# Band gap and net spin moment per atom of crystals of space group R3

The table below lists band gap and net spin moment per atom for 6 crystals of space group R3, calculated with LDA+U in GPAW. The structures used were those relaxed previously with PBE, a separate method.

```
crystal    band gap (eV)  net moment per atom (μB)
Ti2FeRuO6           0.54                     0.400
FeRuSb2O6           0.00                     0.401
AlFeBi2O6           1.90                     0.500
InFeBi2O6           2.03                     0.500
FeRuBi2O6           0.00                     0.594
ZrMn2SnO6           1.86                     1.000
```

For the 3 entries that contain ruthenium, the mean band gap comes to 0.18 eV. The rest of the table averages 1.93 eV. In this table the band gap and the net spin moment per atom show no clear relation. These results say nothing about whether every crystal listed can be synthesised. Several exist only on paper.